Each row gives the calculated change in volume per atom and distance to the site's neighbours for one of 10 point defects in crystals that contain cadmium. The calculations used r2SCAN, run in VASP 6.6.1.

| crystal | crystal structure | defect | change in volume (%) | mean distance to neighbours (Å) |
|---|---|---|---|---|
| Cd3Hg2Te5 | R3m | 16.7% Ga | -0.35 | 2.73 |
| Mg2Zn2CdO5 | Cm | 25% Y | 5.54 | 2.15 |
| CdSnAs2 | P-4m2 | Bi-doped, cell of 32 atoms | 1.93 | 2.88 |
| Mg2ZnCd3O6 | Cm | Ag-doped, cell of 24 atoms | -1.34 | 2.18 |
| Cd2HgS3 | P3m1 | 12.5% In | 1.38 | 2.53 |
| ZnCdSeS | P3m1 | Br-doped, cell of 36 atoms | 1.44 | 2.78 |
| ZnCdTe2 | P-4m2 | 12.5% Bi | 2.30 | 3.06 |
| ZnCdHgS3 | P3m1 | 16.7% Ag | -0.86 | 2.50 |
| CdSe | zinc blende | Mg-doped, cell of 32 atoms | -0.63 | 2.58 |
| Mg2Cd3Ag3 | P-6m2 | Ga-doped, cell of 24 atoms | -0.81 | 2.96 |

ZnCdTe2 with 12.5% Bi shows the largest distance to the site's neighbours of the set, 3.06 Å, and Mg2Zn2CdO5 with 25% Y the smallest, 2.15 Å. Within this set, the distance to the site's neighbours does not follow the change in volume per atom in any recognizable way. The 3 crystals that contain magnesium have a mean distance to the site's neighbours of 2.43 Å, against 2.72 Å for the others.